Listed here are 9 crystals that contain ruthenium together with their formation energy, density of states near the Fermi level and mean nearest-neighbour distance. The calculations used PBEsol as implemented in the unnamed code. The mean atomic mass is not a calculated result. It follows from the formula.

```
crystal,formation energy (eV/atom),mean atomic mass (u),DOS within 0.2 eV of the Fermi level (states/eV per atom),mean nearest-neighbour distance (Å)
RuWO5 (I4mm),-1.379,52.13,0.589,1.846
SrZnRuO4 (I4mm),-1.443,45.44,0.462,1.960
TiRuPb2O6 (P4/mmm),-1.691,65.93,0.366,2.107
Al2Ru (CdI2 type),-0.285,51.68,0.583,2.538
Cu2Ru (CdI2 type),0.208,76.05,0.825,2.540
NbGaRhRu (P4mm),-0.460,91.65,0.675,2.612
AuRu (WC type),0.515,149.02,1.508,2.761
RuW3 (Cu3Au type),0.255,163.15,0.954,2.782
LiSc2Ru (Heusler),-0.328,49.48,0.685,2.796
```

On the whole, density of states near the Fermi level follows mean nearest-neighbour distance: where the mean nearest-neighbour distance is larger, the density of states near the Fermi level tends to be higher. The trend does not hold for TiRuPb2O6 and RuWO5. Although the mean nearest-neighbour distance of TiRuPb2O6 is larger (2.107 Å versus 1.846 Å), its density of states near the Fermi level is lower (0.366 states/eV per atom versus 0.589 states/eV per atom). LiSc2Ru and AuRu are another exception. LiSc2Ru has the larger mean nearest-neighbour distance (2.796 Å against 2.761 Å), yet its density of states near the Fermi level is lower, at 0.685 states/eV per atom compared with 1.508 states/eV per atom.

Calculations of this kind do not show whether all of these crystals can be made, and some exist only on paper.